Table of band gaps for crystals that contain indium

We have now calculated the band gaps for 15 crystals that contain indium, using LAK in VASP 6.6.1, and the results are collected in the table. For the geometry, we relied on structures relaxed earlier with PBEsol. Unlike the other columns, the mean atomic mass comes straight from the formula rather than from the calculations.

| crystal | structure | band gap (eV) | mean atomic mass (u) |
|---|---|---|---|
| Al2InN3 | Cm | 2.750 | 35.13 |
| GaIn3O6 | R3 | 2.323 | 51.02 |
| AlIn3P4 | I-42m | 2.303 | 61.92 |
| Y2Sc2InN5 | Cm | 1.606 | 45.26 |
| YSc2InN4 | I-4m2 | 1.375 | 43.71 |
| GaInAsP | Pmm2 | 1.235 | 72.61 |
| AlIn2As3 | P3m1 | 1.200 | 80.23 |
| YSc3In2P3N3 | C2/m | 0.691 | 49.03 |
| AlIn4Sb2As3 | Cm | 0.617 | 95.45 |
| InAg3 | Cu3Au type | 0.000 | 109.61 |
| In4NiAuSn4 | C2 | 0.000 | 118.98 |
| InPd2Ge | C222 | 0.000 | 100.07 |
| InAu3Sn4 | P-3m1 | 0.000 | 147.57 |
| In3AsPN | P3m1 | 0.000 | 77.39 |
| In4AgAuSn4 | C2 | 0.000 | 123.90 |

On the whole, the band gap goes down as the mean atomic mass goes up, although some crystals may not fit the trend. Compare GaIn3O6 with YSc2InN4. The mean atomic mass is higher for GaIn3O6 (51.02 u against 43.71 u), but the band gap of GaIn3O6 is larger (2.323 eV against 1.375 eV). Averaged over the 3 crystals that contain tin, the band gap is 0.000 eV. The other crystals average 1.175 eV.